11 crystals that contain cadmium listed. Their band gaps were calculated with rSCAN, run in VASP. Crystal structures: relaxed with r2SCAN first. The values here were calculated on those. Mean atomic mass here is a formula value, not an output of the runs.

| crystal | structure | band gap (eV) | mean atomic mass (u) |
|---|---|---|---|
| MnAlCdAgO4 | I-4 | 0.00 | 45.8 |
| CaCdO2 | P4/mmm | 0.95 | 46.1 |
| CdGeN2 | R-3m | 0.00 | 53.3 |
| CdP2 | I4_122 | 0.97 | 58.1 |
| GaCd2AgSe4 | I-42m | 0.84 | 89.8 |
| CdGe2Te3 | P-3m1 | 0.00 | 106.7 |
| CdPb3S4 | Pmmm | 0.33 | 107.8 |
| Cd4HgTe2Se3 | Cm | 0.52 | 114.2 |
| Cd2Pb2TeSe2S | Pm | 0.62 | 119.6 |
| Cd2HgTe2Se | Imm2 | 0.40 | 126.6 |
| CdPb5Te6 | C2/m | 0.56 | 159.5 |

In this table, band gap does not track mean atomic mass in any visible way. Mean atomic mass is almost equal for MnAlCdAgO4 and CaCdO2, at 45.8 u and 46.1 u. But band gap is 0.00 eV for MnAlCdAgO4 and 0.95 eV for CaCdO2.